Computed distance to the site's neighbours, change in volume per atom and substitution energy across arsenic-doped crystals

Calculated with PBE+D3(BJ) in GPAW 26.7.0, the distance to the site's neighbours, change in volume per atom and substitution energy of 12 arsenic-doped crystals are collected in the table below.

| crystal | crystal structure | defect | mean distance to neighbours (Å) | change in volume (%) | substitution energy (eV) |
|---|---|---|---|---|---|
| In2Te3 | R-3m | As-doped, cell of 35 atoms | 2.93 | -1.6 | 0.81 |
| BiSb3Te6 | R3m | As-doped, cell of 30 atoms | 2.77 | -1.9 | 0.59 |
| ZrHf2S6 | P-3m1 | As-doped, cell of 36 atoms | 2.70 | -0.5 | 2.78 |
| NbMoTe2Se2 | P-6m2 | As-doped, cell of 24 atoms | 2.61 | -1.6 | 0.48 |
| Ta2W2Te3Se5 | P3m1 | As-doped, cell of 36 atoms | 2.59 | -0.2 | 1.68 |
| NbWSe4 | P-3m1 | As-doped, cell of 36 atoms | 2.59 | -0.5 | 1.65 |
| GeSeS | P3m1 | As-doped, cell of 27 atoms | 2.59 | -0.3 | 1.14 |
| Mo2TeS3 | P-6m2 | As-doped, cell of 36 atoms | 2.56 | -1.3 | 0.03 |
| NbW2MoS8 | P-6m2 | As-doped, cell of 36 atoms | 2.55 | 0.0 | 2.17 |
| WSeS | P-6m2 | As-doped, cell of 36 atoms | 2.54 | 0.0 | 2.12 |
| MoSeS | P-3m1 | As-doped, cell of 36 atoms | 2.53 | -0.2 | 1.79 |
| GaInSeS | R3m | As-doped, cell of 28 atoms | 2.45 | -0.8 | 1.45 |

The highest substitution energy in the table belongs to As-doped ZrHf2S6, at 2.78 eV, and the lowest to As-doped Mo2TeS3, at 0.03 eV. Crystals with a larger change in volume per atom mostly have a higher substitution energy as well. The tendency fails for As-doped Ta2W2Te3Se5 and As-doped ZrHf2S6. Although As-doped Ta2W2Te3Se5 has the larger change in volume per atom, -0.2 % against -0.5 %, its substitution energy of 1.68 eV is lower than the 2.78 eV of As-doped ZrHf2S6.

The defects carry no charge, and the energies assume exchange of atoms with the pure elements.